Density and mean nearest-neighbour distance across a set of crystals of space group P4/mmm

None of the values in this table are measured. The density and mean nearest-neighbour distance of these 8 crystals of space group P4/mmm come from PET-OMat-S calculations carried out in UPET. The mean atomic mass follows from the formula of each crystal and was not calculated.

```json
[
  {"crystal": "Mn6PtIrN2", "mean atomic mass (u)": 74, "density (g/cm³)": 10.51, "mean nearest-neighbour distance (Å)": 2.10},
  {"crystal": "TiCrPb2O6", "mean atomic mass (u)": 61, "density (g/cm³)": 8.29, "mean nearest-neighbour distance (Å)": 2.12},
  {"crystal": "SrCdO2", "mean atomic mass (u)": 58, "density (g/cm³)": 6.14, "mean nearest-neighbour distance (Å)": 2.49},
  {"crystal": "AlCu3", "mean atomic mass (u)": 54, "density (g/cm³)": 7.28, "mean nearest-neighbour distance (Å)": 2.60},
  {"crystal": "BaLaCo2O6", "mean atomic mass (u)": 49, "density (g/cm³)": 6.75, "mean nearest-neighbour distance (Å)": 2.10},
  {"crystal": "KTi2BiO6", "mean atomic mass (u)": 44, "density (g/cm³)": 6.01, "mean nearest-neighbour distance (Å)": 2.11},
  {"crystal": "Sr2MnCoO5", "mean atomic mass (u)": 41, "density (g/cm³)": 5.22, "mean nearest-neighbour distance (Å)": 2.06},
  {"crystal": "Mg2SeS", "mean atomic mass (u)": 40, "density (g/cm³)": 3.42, "mean nearest-neighbour distance (Å)": 2.68}
]
```

If we sort the table by mean nearest-neighbour distance, Mg2SeS comes out on top with 2.68 Å and Sr2MnCoO5 at the bottom with 2.06 Å. Sorting the table by mean nearest-neighbour distance does not put the density in any recognisable order. Take Mn6PtIrN2 and KTi2BiO6. Their mean nearest-neighbour distances are close, 2.10 Å and 2.11 Å, while their densities are clearly apart, 10.51 g/cm³ and 6.01 g/cm³. It is worth remembering that these calculations do not settle whether the crystals can be made. Several of them may exist only on paper.